For 10 point defects in crystals that contain silicon, the defect formation energy, maximum shift of a host atom and gap between filled and empty levels were calculated with r2SCAN in the unnamed plane-wave code. The values are collected in the following table.

```
crystal    crystal structure                                                     defect  defect formation energy (eV)  max. shift of a host atom (Å)  gap between filled and empty levels (eV)
SiGeO4                C222_1                          Li interstitial, cell of 25 atoms                           0.0                           0.21                                      0.00
Si9Sn                    R3m          Sn-on-Si antisite (site 1 of 9), cell of 30 atoms                          −0.3                           0.21                                      0.07
Si2Ge3Sn                P3m1          Sn-on-Ge antisite (site 2 of 6), cell of 48 atoms                           0.2                           0.16                                      0.00
Li2SiO3               Cmc2_1                           O interstitial, cell of 49 atoms                           2.1                           0.72                                      4.75
Si3Ge3N8                Imm2                  N vacancy (site 2 of 4), cell of 27 atoms                           3.5                           0.13                                      0.00
Si2GeSnO8                 P1                  O vacancy (site 2 of 8), cell of 23 atoms                           3.8                           0.45                                      4.18
SiS                        –                         S vacancy, sheet, cell of 47 atoms                           1.3                           0.39                                      0.53
MgZnSiO4                Imma  O vacancy (next to 1 Mg, 1 Si and 2 Zn), cell of 27 atoms                           5.6                           0.27                                      1.76
MgSiO3                   R3c                        Si-on-Mg antisite, cell of 40 atoms                           6.6                           0.21                                      2.79
NiRuSiGe                P2_1                        Si-on-Ge antisite, cell of 32 atoms                          −0.7                           0.08                                      0.00
```

The mean gap between filled and empty levels is 2.70 eV among the 5 crystals that contain oxygen and 0.12 eV among the others. The table shows a tendency for the gap between filled and empty levels to be larger in crystals whose maximum shift of a host atom is larger. One counterexample is the S vacancy in SiS, whose maximum shift of a host atom of 0.39 Å is larger than that of the Si-on-Mg antisite in MgSiO3 (0.21 Å). Its gap between filled and empty levels of 0.53 eV is nevertheless smaller than the 2.79 eV found for the Si-on-Mg antisite in MgSiO3. The defects are neutral, and their energies refer to atoms exchanged with the pure elements.